Calculated maximum gap near the Fermi level and defect formation energy of point defects in crystals that contain nitrogen

Calculations with PBEsol in GPAW gave the maximum gap near the Fermi level and defect formation energy of 11 point defects in crystals that contain nitrogen, which are collected in this table.

| crystal | crystal structure | defect | max. gap near the Fermi level (eV) | defect formation energy (eV) |
|---|---|---|---|---|
| AlBN2 | P3m1 | Al vacancy, −1% biaxial strain in the (0001) plane, cell of 35 atoms | 3.20 | 7.4 |
| Si5GeN8 | F-43m | Ge-on-Si antisite (6-fold site), cell of 28 atoms | 2.87 | 2.8 |
| Si3Ge2SnN8 | Pm | Si-on-Ge antisite (site 1 of 2), cell of 28 atoms | 2.63 | -2.3 |
| Si3GeSn2N8 | Pm | Ge-on-Sn antisite (site 1 of 2), cell of 28 atoms | 2.06 | -1.3 |
| SiGe5N8 | Pm | Ge vacancy (site 5 of 5), cell of 27 atoms | 1.74 | 9.3 |
| YScInN3 | P3m1 | Sc-on-Y antisite, cell of 24 atoms | 1.08 | -0.2 |
| InN | wurtzite | N vacancy, cell of 35 atoms | 0.82 | 1.5 |
| YSc3InN5 | Cm | N vacancy (next to 2 In and 4 Sc), cell of 29 atoms | 0.37 | 2.3 |
| Si3Ge3N8 | Imm2 | N interstitial, cell of 29 atoms | 0.26 | 5.3 |
| Ge3Sn3N8 | R-3m | N interstitial, cell of 29 atoms | 0.23 | 3.4 |
| AlSnHN2 | P-6m2 | Al-on-Sn antisite, cell of 30 atoms | 0.21 | -0.8 |

Sorting the crystals by defect formation energy did not bring the maximum gaps near the Fermi level into any clear order. All defects were taken as neutral, with energies referred to atoms exchanged with the pure elements.